**Computed work function and density of states near the Fermi level of films that contain boron**

This page collects the work function and density of states near the Fermi level of 11 films that contain boron, as calculated with PBE in VASP. The geometries used here come from an earlier relaxation with PBEsol.

```
crystal,crystal structure,film,work function (eV),DOS within 0.2 eV of the Fermi level (states/eV per atom)
NiB(100),Cmcm,8.7 Å,4.94,0.402
YB12(001),Fm-3m,11.2 Å,5.30,0.169
ZrB12(001),Fm-3m,7.4 Å,5.35,0.224
NbSi2B(11-20),R3m,6.2 Å,3.88,0.279
LaCo2B2(100),I4/mmm,7.1 Å,3.80,0.726
ScTaB2(100),Pmn2_1,9.4 Å,3.59,0.541
In2BAsP2(100),I-4m2,5.7 Å,4.76,0.167
RuB2(100),Pmmn,5.7 Å,5.08,0.356
YNi2B2C(100),I4/mmm,7.0 Å,4.08,0.473
FeB(001),Pnma,4.0 Å,4.77,0.388
TiB(010),Pnma,7.6 Å,3.87,0.627
```

- Crystals with a larger work function mostly show a lower density of states near the Fermi level, with some exceptions.
- One exception is NiB(100) against NbSi2B(11-20): NiB(100) has the larger work function (4.94 eV against 3.88 eV), yet its density of states near the Fermi level is higher, at 0.402 states/eV per atom compared with 0.279 states/eV per atom.
- The same happens with RuB2(100) and In2BAsP2(100): RuB2(100) has the larger work function (5.08 eV vs 4.76 eV), while its density of states near the Fermi level (0.356 states/eV per atom) is higher than that of In2BAsP2(100) (0.167 states/eV per atom).
- Of all the entries, LaCo2B2(100) comes out with the highest density of states near the Fermi level (0.726 states/eV per atom) and In2BAsP2(100) with the lowest density of states near the Fermi level (0.167 states/eV per atom).